### Results for point defects in crystals that contain tin: distance to the site's neighbours and maximum gap near the Fermi level

For 11 point defects in crystals that contain tin, the distance to the site's neighbours and maximum gap near the Fermi level were calculated with HISS using the unnamed code, and the table gives the results.

```
crystal	crystal structure	defect	mean distance to neighbours (Å)	max. gap near the Fermi level (eV)
Cu2ZnSnSe4	I-42m	Nb-doped, cell of 40 atoms	2.48	1.46
SiSn6O8	F-43m	16.7% Ge	1.85	2.64
Cu2ZnSnS4	I-42m	Ge-doped, cell of 32 atoms	2.57	1.08
CdSiSnO5	C2/c	Al-doped, cell of 32 atoms	1.74	3.02
CdAg2SnSe2S2	Fmm2	O-doped, cell of 32 atoms	2.27	1.27
ZnSnAs2	I-42d	Pb-doped, cell of 32 atoms	2.67	0.95
SnPb3Se4	Pmn2_1	Ge-doped, cell of 32 atoms	3.01	0.30
ZnCuAgSnTe4	I-4	Ti-doped, cell of 32 atoms	2.62	1.15
SrSnO3	Imma	2.78% S	2.34	4.10
Zn2Sn2SbAs3	C2	Cd-doped, cell of 32 atoms	2.65	0.82
CdSnAs2	I-42d	In-doped, cell of 32 atoms	2.61	0.64
```

Crystals with a larger maximum gap near the Fermi level mostly have a smaller distance to the site's neighbours. Pb-doped ZnSnAs2 and In-doped CdSnAs2 run against this tendency: Pb-doped ZnSnAs2 has the larger maximum gap near the Fermi level (0.95 eV against 0.64 eV), yet its distance to the site's neighbours is larger, 2.67 Å against 2.61 Å.

Another case runs against the trend. SrSnO3 with 2.78% S has a larger maximum gap near the Fermi level than SiSn6O8 with 16.7% Ge, 4.10 eV against 2.64 eV, but its distance to the site's neighbours of 2.34 Å is larger than the 1.85 Å of SiSn6O8 with 16.7% Ge. The 3 crystals that contain oxygen have a mean distance to the site's neighbours of 1.98 Å, the others one of 2.61 Å. At 3.01 Å, the distance to the site's neighbours of Ge-doped SnPb3Se4 is the largest in the set, and at 1.74 Å, that of Al-doped CdSiSnO5 is the smallest.